Calculated density, volume per atom and formation energy of crystals that contain indium

Using SevenNet-l3i5 as implemented in SevenNet 0.13.0, the density, volume per atom and formation energy of 16 crystals that contain indium were calculated. The results are shown below. The column for mean atomic mass needs no calculation, since it follows from the chemical formula.

| crystal | density (g/cm³) | volume per atom (Å³) | formation energy (eV/atom) | mean atomic mass (u) |
|---|---|---|---|---|
| Ba2In2O5 (Ima2) | 6.078 | 17.7 | -2.055 | 64.9 |
| AlInCu2O4 (P2/m) | 5.694 | 12.1 | -1.552 | 41.6 |
| GaIn2BiO6 (R3) | 7.537 | 13.3 | -1.475 | 60.4 |
| Y3InN4 (C2/m) | 6.292 | 14.4 | -1.229 | 54.7 |
| ScAlGaInSe6 (R3) | 5.120 | 23.7 | -0.791 | 73.0 |
| YScAlIn2N5 (Imm2) | 6.185 | 12.4 | -0.764 | 46.1 |
| AlInSe3 (R32) | 5.271 | 23.9 | -0.592 | 75.7 |
| La2In8Rh (P4/mmm) | 7.638 | 25.7 | -0.500 | 118.1 |
| GaInP2 (P3m1) | 4.324 | 23.7 | -0.289 | 61.6 |
| RbIn6Au4 (P-6m2) | 9.510 | 24.8 | -0.275 | 142.0 |
| Al2GaInSb2As2 (Pm) | 4.647 | 28.2 | -0.249 | 79.0 |
| GaIn3As2P2 (R3m) | 4.888 | 26.6 | -0.245 | 78.2 |
| InSb (zinc blende) | 5.356 | 36.7 | -0.114 | 118.3 |
| AlIn3Bi2P2 (R3m) | 5.669 | 31.2 | -0.034 | 106.4 |
| InNiCu (P3m1) | 8.931 | 14.7 | -0.017 | 79.0 |
| InBi (P4/nmm) | 8.560 | 31.4 | -0.011 | 161.9 |

Taken as a whole, the table shows a tendency for the formation energy to be higher in crystals whose mean atomic mass is higher. Not every pair follows the pattern. For RbIn6Au4 and InNiCu, the mean atomic masses are 142.0 u and 79.0 u, so RbIn6Au4 has the higher mean atomic mass, yet the formation energies are -0.275 eV/atom and -0.017 eV/atom, and the formation energy of RbIn6Au4 is the lower one.

The tendency is broken again by Ba2In2O5 and YScAlIn2N5. With 64.9 u, the mean atomic mass of Ba2In2O5 is higher than the 46.1 u of YScAlIn2N5, whereas its formation energy is lower, at -2.055 eV/atom compared with -0.764 eV/atom. With mean atomic masses of 60.4 u and 61.6 u, GaIn2BiO6 and GaInP2 are almost alike in this respect, yet their formation energies of -1.475 eV/atom and -0.289 eV/atom are clearly apart.